# Table of electron affinity, minimum direct gap and ionisation energy for a set of films with (110) faces

The table below lists the electron affinity, minimum direct gap and ionisation energy of 11 films with (110) faces, as calculated with LDA in Quantum ESPRESSO. All calculations start from structures that had previously been relaxed with PBEsol.

| crystal | crystal structure | film | electron affinity (eV) | minimum direct gap (eV) | ionisation energy (eV) |
|---|---|---|---|---|---|
| NaBr(110) | rock salt | 12.6 Å | 2.726 | 3.448 | 6.2 |
| Zn5S3O2(110) | – | 10 Å, O at the surface | 4.648 | 1.123 | 5.8 |
| LiI(110) | rock salt | 6.3 Å | 2.574 | 3.135 | 5.7 |
| CsCl(110) | rock salt | 4.9 Å | 1.481 | 4.438 | 5.9 |
| Zn5Se2S3(110) | – | 10 Å, Se at the surface | 3.892 | 1.980 | 5.9 |
| ZnSe(110) | zinc blende | 15.9 Å | 4.381 | 1.462 | 5.8 |
| TiO2(110) | rutile | 9.7 Å | 6.360 | 1.387 | 7.7 |
| NaSi2N3(110) | Cmc2_1 | 4.8 Å | 1.707 | 3.135 | 4.5 |
| BN(110) | – | 8 Å, B at the surface | 4.568 | 2.925 | 6.9 |
| CuCl(110) | zinc blende | 5.6 Å | 4.173 | 1.687 | 5.6 |
| InP(110) | zinc blende | 8.3 Å | 4.228 | 1.163 | 5.4 |

The minimum direct gap ranges from 1.123 eV for Zn5S3O2(110) to 4.438 eV for CsCl(110). A larger minimum direct gap is, for the most part, accompanied by a smaller electron affinity. This does not hold for BN(110) and CuCl(110). The minimum direct gap is 2.925 eV for BN(110) and 1.687 eV for CuCl(110), while the electron affinity is 4.568 eV and 4.173 eV, so the electron affinity of BN(110) is larger.